Computed mean nearest-neighbour distance and elastic constant C11 across crystals of two elements

For 8 crystals of two elements, we calculated the mean nearest-neighbour distance and elastic constant C11 with PET-MAD-S 1.6 as implemented in UPET 0.3.1.

| crystal | structure | mean nearest-neighbour distance (Å) | C11 (GPa) |
|---|---|---|---|
| NiO | rock salt | 2.056 | 284.73 |
| Sc2O3 | R-3c | 2.064 | 315.09 |
| WS3 | P4/nmm | 2.215 | 136.39 |
| Zn2C | antifluorite | 2.222 | 304.73 |
| CdPt3 | Cu3Au type | 2.835 | 225.24 |
| CdAg | CsCl type | 2.900 | 76.93 |
| NaBr | rock salt | 2.975 | 47.62 |
| BaSb2 | P6/mmm | 3.258 | 69.05 |

Crystals with a higher elastic constant C11 tend to have a smaller mean nearest-neighbour distance. A departure from this pattern appears for Sc2O3 and NiO. The elastic constant C11 is higher for Sc2O3 (315.09 GPa) than for NiO (284.73 GPa), yet the mean nearest-neighbour distance is larger for Sc2O3 (2.064 Å) than for NiO (2.056 Å). Of all crystals listed, BaSb2 has the largest mean nearest-neighbour distance (3.258 Å), while NiO has the smallest mean nearest-neighbour distance (2.056 Å).